The values below are calculated, not measured. They give the mean nearest-neighbour distance, density and formation energy of 11 crystals of space group C2/m, from r2SCAN runs in the unnamed plane-wave code. The mean atomic mass needs no calculation. The formula fixes it.

\begin{tabular}{lrrrr}
\hline
crystal & mean nearest-neighbour distance (Å) & density (g/cm³) & formation energy (eV/atom) & mean atomic mass (u) \\
\hline
CdPbS2 & 2.7152 & 6.790 & -0.70 & 95.9 \\
Hf6Al2CN & 2.3783 & 11.274 & -0.88 & 115.1 \\
Ti3TaMn4 & 2.5657 & 8.502 & -0.09 & 68.0 \\
MoP2 & 2.3912 & 5.970 & -0.52 & 52.6 \\
Mg2VO3 & 2.0870 & 4.308 & -2.72 & 24.6 \\
TiMoN2 & 2.1360 & 7.279 & -1.12 & 43.0 \\
YSc8AlGa2N12 & 2.1804 & 4.870 & -1.70 & 32.6 \\
WP2 & 2.3860 & 9.253 & -0.39 & 81.9 \\
Sc6C5N & 2.2847 & 3.789 & -0.63 & 28.6 \\
MnRu5Sn6 & 2.6831 & 8.952 & -0.09 & 106.0 \\
Si2Sn & 2.4291 & 3.955 & 0.10 & 58.3 \\
\hline
\end{tabular}

- The mean nearest-neighbour distance and the formation energy tend to rise together. A larger mean nearest-neighbour distance usually comes with a higher formation energy.
- WP2 and CdPbS2 are a counterexample. With 2.7152 Å against 2.3860 Å, CdPbS2 has the larger mean nearest-neighbour distance. But its formation energy is lower: -0.70 eV/atom, against -0.39 eV/atom for WP2.
- CdPbS2 has the largest mean nearest-neighbour distance in the table, 2.7152 Å. Mg2VO3 has the smallest, 2.0870 Å.